Mean nearest-neighbour distance and band gap calculated for crystals that contain zinc

For 11 crystals that contain zinc, the mean nearest-neighbour distance and band gap were obtained from PBE calculations in VASP and are collected in the following table. Unlike the other columns, the mean atomic mass is determined by the composition alone and was not calculated.

| crystal | mean nearest-neighbour distance (Å) | mean atomic mass (u) | band gap (eV) |
|---|---|---|---|
| MgZn2SbP (P4mm) | 2.6770 | 61.56 | 0.0 |
| Zn4Se3S (P4/mmm) | 2.5945 | 66.31 | 0.0 |
| Zr4ZnAlC2 (P-6m2) | 2.4842 | 60.16 | 0.0 |
| ZnCu4 (P-6m2) | 2.5770 | 63.91 | 0.0 |
| Li4Zn3CdAs4 (P-43m) | 2.5985 | 53.00 | 0.3 |
| MnZn2Te3 (Imm2) | 2.6882 | 94.75 | 0.5 |
| ZnCdHg4Te6 (C2) | 2.7276 | 145.48 | 0.7 |
| ZnCd2SeS2 (Imm2) | 2.4983 | 72.22 | 0.9 |
| MgZn3CdS5 (R3m) | 2.3866 | 49.32 | 1.6 |
| Mg2ZnBeTe4 (R3m) | 2.6391 | 79.18 | 1.7 |
| Mg3ZnO4 (P-43m) | 1.9918 | 25.29 | 2.6 |

A larger mean nearest-neighbour distance is generally accompanied by a higher mean atomic mass, although the trend is not strict. An exception is found for MgZn2SbP and ZnCd2SeS2. The mean nearest-neighbour distance of MgZn2SbP is larger (2.6770 Å against 2.4983 Å), yet its mean atomic mass is lower (61.56 u against 72.22 u). The largest mean nearest-neighbour distance in the table is found for ZnCdHg4Te6 (2.7276 Å), and the smallest for Mg3ZnO4 (1.9918 Å).

These calculations do not reveal whether each of the crystals can be produced. Several of them have so far been described only on paper.